## The formation energy, mean nearest-neighbour distance and effective electron mass of crystals of space group I-4m2 that contain oxygen

Below are the formation energy, mean nearest-neighbour distance and effective electron mass of 10 crystals of space group I-4m2 that contain oxygen. All values come from calculations with r2SCAN in the unnamed plane-wave code.

| crystal | formation energy (eV/atom) | mean nearest-neighbour distance (Å) | electron mass (mₑ) |
|---|---|---|---|
| Cd5S4O | -0.8657 | 2.4477 | 0.14 |
| SrCu4PbO4 | -1.1226 | 1.9579 | 0.70 |
| MgZn4O5 | -1.8677 | 1.9695 | 0.23 |
| SiGeSn2O8 | -1.9905 | 1.7513 | 0.25 |
| La3Si2N3O4 | -2.4232 | 2.0983 | 0.51 |
| LuScAs2O8 | -2.5240 | 1.7719 | 0.52 |
| HfSi2GeO8 | -2.6848 | 1.6904 | 0.41 |
| Ti2SiGeO8 | -2.7279 | 1.7255 | 3.62 |
| YNbSiGeO8 | -2.8472 | 1.7617 | 2.65 |
| LuScNb2O8 | -3.2323 | 1.8938 | 1.07 |

The largest effective electron mass belongs to Ti2SiGeO8, at 3.62 mₑ. The smallest effective electron mass belongs to Cd5S4O, at 0.14 mₑ. The effective electron mass mostly runs against the formation energy: crystals with a higher formation energy generally show a smaller effective electron mass.

Compare SrCu4PbO4 with HfSi2GeO8: the formation energy is higher for SrCu4PbO4 (-1.1226 eV/atom) than for HfSi2GeO8 (-2.6848 eV/atom), while the effective electron mass of SrCu4PbO4 (0.70 mₑ) is larger than that of HfSi2GeO8 (0.41 mₑ). This is an exception to the tendency. The formation energy of HfSi2GeO8 (-2.6848 eV/atom) is close to that of Ti2SiGeO8 (-2.7279 eV/atom). Their effective electron mass, however, differs clearly, at 0.41 mₑ against 3.62 mₑ. If we take only the 4 crystals that contain germanium, the mean effective electron mass is 1.73 mₑ. The crystals outside this group give a mean of 0.53 mₑ.